We ran AM05 calculations in VASP 6.6.1 for 9 crystals of two elements. The table shows the resulting density of states near the Fermi level, longitudinal speed of sound and product of resistivity and mean free path.

| crystal | DOS within 0.2 eV of the Fermi level (states/eV per atom) | longitudinal speed of sound (km/s) | resistivity × mean free path (×10⁻¹⁶ Ω m²) |
|---|---|---|---|
| TaC (rock salt) | 0.31 | 6.7 | 6.95 |
| NbC (rock salt) | 0.37 | 8.8 | 7.14 |
| TiRu (CsCl type) | 0.25 | 6.7 | 14.38 |
| ZrRu (CsCl type) | 0.30 | 5.8 | 15.66 |
| ZrOs (CsCl type) | 0.24 | 5.2 | 16.84 |
| TiOs (CsCl type) | 0.21 | 5.8 | 18.19 |
| HfOs (CsCl type) | 0.18 | 4.7 | 22.21 |
| TiC (rock salt) | 0.15 | 10.2 | 23.84 |
| ZrC (rock salt) | 0.15 | 8.3 | 31.30 |

The highest longitudinal speed of sound in the table belongs to TiC, at 10.2 km/s. The lowest belongs to HfOs, at 4.7 km/s. Sorting by density of states near the Fermi level does not bring any clear order into the longitudinal speed of sound. The mean longitudinal speed of sound is 8.5 km/s for the 4 crystals that contain carbon. It is 5.6 km/s for all other entries.